Computed electron affinity, band gap and ionisation energy for films with (10-10) faces

Calculated values of the electron affinity, band gap and ionisation energy are reported for 6 films with (10-10) faces. CP2K was used throughout, with PBE+D4 as the method. The crystal structures had been relaxed beforehand with PBEsol.

<table>
<tr><th>crystal</th><th>crystal structure</th><th>film</th><th>electron affinity (eV)</th><th>band gap (eV)</th><th>ionisation energy (eV)</th></tr>
<tr><td>SiC(10-10)</td><td>P6_3mc</td><td>10.7 Å, H-capped</td><td>2.2</td><td>2.79</td><td>5.0</td></tr>
<tr><td>GaN(10-10)</td><td>wurtzite</td><td>11.0 Å</td><td>4.0</td><td>1.63</td><td>5.6</td></tr>
<tr><td>ZnS(10-10)</td><td>P6_3mc</td><td>10.9 Å</td><td>4.1</td><td>1.01</td><td>5.1</td></tr>
<tr><td>ZnO(10-10)</td><td>wurtzite</td><td>11.2 Å</td><td>4.9</td><td>0.96</td><td>5.8</td></tr>
<tr><td>BP(10-10)</td><td>wurtzite</td><td>11.0 Å</td><td>4.5</td><td>0.61</td><td>5.1</td></tr>
<tr><td>ZnTe(10-10)</td><td>P6_3mc</td><td>5.0 Å</td><td>3.9</td><td>0.20</td><td>4.1</td></tr>
</table>

A higher ionisation energy is generally accompanied by a larger electron affinity, although the trend is not strict. A deviation is observed for GaN(10-10) compared with BP(10-10). Its ionisation energy is higher (5.6 eV against 5.1 eV), but its electron affinity (4.0 eV) is smaller than that of BP(10-10) (4.5 eV). The largest electron affinity in the table is found for ZnO(10-10) (4.9 eV), and the smallest for SiC(10-10) (2.2 eV).